We calculated elastic constant C12, elastic constant C13 and density for 13 crystals of space group P4/mmm with PBE+D3, running CP2K 2026.2. The values follow.

| crystal | C12 (GPa) | C13 (GPa) | density (g/cm³) |
|---|---|---|---|
| K2IBr | 3.00 | 3.22 | 3.2 |
| K4HI3 | 10.94 | 3.88 | 2.7 |
| Rb2IBr | 4.31 | 4.49 | 3.8 |
| Cs2IBr | 5.32 | 5.50 | 4.1 |
| K4HF3 | 20.64 | 10.98 | 2.2 |
| NaLaPI | 49.34 | 11.12 | 4.5 |
| BaLi4Se2I2 | 22.04 | 13.03 | 3.6 |
| SrLi4Se2I2 | 20.86 | 16.41 | 3.5 |
| Li4PbSe2I2 | 21.80 | 17.19 | 4.4 |
| CaLi4Se2I2 | 21.57 | 19.33 | 3.4 |
| LiAgBrCl | 29.65 | 27.58 | 4.5 |
| GaAlAs2 | 84.36 | 41.91 | 5.4 |
| GaAlN2 | 17.39 | 165.98 | 5.7 |

As a rule, though not in every case, the crystals with a higher elastic constant C13 also have a higher density. The tendency fails for CaLi4Se2I2 and Cs2IBr: elastic constant C13 19.33 GPa against 5.50 GPa, density 3.4 g/cm³ against 4.1 g/cm³. The crystal with the higher elastic constant C13, CaLi4Se2I2, has the lower density. For K4HF3 and NaLaPI the elastic constants C13 are nearly equal, 10.98 GPa and 11.12 GPa, while the densities differ clearly, 2.2 g/cm³ and 4.5 g/cm³. The 9 crystals that contain iodine have a mean elastic constant C13 of 10.46 GPa, the others one of 61.61 GPa.